The table lists the calculated shear modulus, density, Debye temperature and elastic constant C12 of 12 crystals of space group R-3 that contain oxygen, obtained with PET-OMat-S in UPET.

```
crystal       shear modulus (GPa)  density (g/cm³)  elastic Debye temperature (K)  C12 (GPa)
LiFePO4                        22            3.142                         389.08       57.2
Ba2NiB6O12                     35            3.945                         432.78       40.6
Li8NbO6                        41            3.040                         591.72       82.3
Ba2Zr2Ge3O12                   43            5.935                         384.70      126.9
LaFe2BiO6                      46            5.986                         372.89      101.3
MgRuO3                         50            5.358                         461.52      117.1
CaCrB2O6                       51            3.308                         596.68       93.8
La2ScFeO6                      56            6.177                         427.64      113.4
Li2NbBiO6                      70            5.829                         504.14       54.7
MgSnO3                         73            5.407                         536.50      112.6
Li2TaSbO6                     101            6.346                         593.57       48.6
W3MoO12                       123            6.121                         608.70       52.2
```

A higher density tends to go with a higher shear modulus. Ba2Zr2Ge3O12 departs from this: its density is higher than that of CaCrB2O6 (5.935 g/cm³ against 3.308 g/cm³), yet its shear modulus is lower (43 GPa against 51 GPa). The density of La2ScFeO6 (6.177 g/cm³) is close to that of W3MoO12 (6.121 g/cm³), while the shear modulus is 56 GPa and 123 GPa respectively.